The table below collects the lattice parameter a and density of states near the Fermi level of 8 crystals of space group P3m1 that contain nitrogen, all of which were calculated at the vdW-DF-cx level with SIESTA 5.4.2.

```
crystal    a (Å)  DOS within 0.2 eV of the Fermi level (states/eV per atom)
TiMo3CN3  2.8616                                                       0.31
ZrMoCN    3.0339                                                       0.70
HfV2CN2   3.0480                                                       0.59
HfMo2CN2  3.0865                                                       0.48
HfTi2CN2  3.0962                                                       0.36
Al3SbN2   3.1114                                                       0.20
AlGaSbN   3.1680                                                       0.26
Zr2HfCN2  3.2505                                                       0.29
```

In most of these crystals a higher density of states near the Fermi level is matched by a smaller lattice parameter a, although this holds as a tendency rather than a rule. One departure from the trend concerns HfV2CN2 and TiMo3CN3. Although the density of states near the Fermi level of HfV2CN2 is higher, at 0.59 states/eV per atom compared with 0.31 states/eV per atom, its lattice parameter a is larger, 3.0480 Å against 2.8616 Å. Of the crystals in the table, ZrMoCN has the highest density of states near the Fermi level, at 0.70 states/eV per atom, while Al3SbN2 has the lowest, at 0.20 states/eV per atom. Averaged over the 3 crystals that contain molybdenum, the density of states near the Fermi level is 0.50 states/eV per atom, while the other crystals average 0.34 states/eV per atom.